This table covers 10 films with (110) faces. For each crystal it gives the band gap and electron affinity. The values come from calculations with r2SCAN+D4 in VASP. The structures used here come from an earlier relaxation with r2SCAN.

| crystal | crystal structure | film | band gap (eV) | electron affinity (eV) |
|---|---|---|---|---|
| HgCdTe2(110) | Pmc2_1 | 11.9 Å | 1.1 | 4.2 |
| NaHS(110) | P2_1/m | 8.7 Å | 3.9 | 1.3 |
| ZnS(110) | zinc blende | 11.4 Å | 2.9 | 3.4 |
| SiO2(110) | rutile | 5.9 Å | 5.0 | 3.5 |
| RbBr(110) | rock salt | 7.4 Å | 4.3 | 1.3 |
| LaSO(110) | Cmce | 10.7 Å | 2.2 | 1.6 |
| KCl(110) | CsCl type | 7.9 Å | 5.0 | 0.8 |
| MgO(110) | rock salt | 19.3 Å | 2.7 | 2.1 |
| Li2SiO3(110) | Cmc2_1 | 9.2 Å | 5.1 | 2.1 |
| Ca2AuN(110) | Cmcm | 3.4 Å | 0.8 | 1.9 |

No crystal in the table has a band gap above that of Li2SiO3(110), which is 5.1 eV. No crystal has one below that of Ca2AuN(110), which is 0.8 eV. Sort the crystals by electron affinity. The band gap then follows no clear trend.